For 8 crystals of two elements I have computed the density, density of states near the Fermi level and mean nearest-neighbour distance with r2SCAN, using VASP. The results are collected in the table below. Unlike the other columns, the mean atomic mass requires no calculation of the kind described here, since it is fixed by the formula.

| crystal | structure | density (g/cm³) | DOS within 0.2 eV of the Fermi level (states/eV per atom) | mean nearest-neighbour distance (Å) | mean atomic mass (u) |
|---|---|---|---|---|---|
| BaSi2 | CdI2 type | 4.2 | 0.3 | 2.73 | 64.5 |
| MgIn3 | Cu3Au type | 6.3 | 0.4 | 3.25 | 92.2 |
| TaW2 | I4/mmm | 18.4 | 0.4 | 2.76 | 182.9 |
| Al3Ru | R-3m | 5.0 | 0.4 | 2.61 | 45.5 |
| W5Mo3 | P2 | 15.8 | 0.4 | 2.74 | 150.9 |
| GeSn3 | I-42d | 7.0 | 0.5 | 2.89 | 107.2 |
| SnBi | I-4m2 | 8.8 | 0.5 | 3.18 | 163.8 |
| Nb5Ag3 | C2/m | 9.2 | 0.8 | 2.63 | 98.5 |

The highest density in the table belongs to TaW2 and the lowest to BaSi2. A higher mean atomic mass goes, in most cases, with a higher density. Consider BaSi2 and Al3Ru. The mean atomic mass is 64.5 u for BaSi2 and 45.5 u for Al3Ru, so BaSi2 has the higher mean atomic mass. Its density, however, is lower: 4.2 g/cm³, as against 5.0 g/cm³. Although its atoms are heavier, BaSi2 is the less dense of the two because they take up more room, with a volume per atom of 25.514 Å³ against 15.035 Å³ for Al3Ru.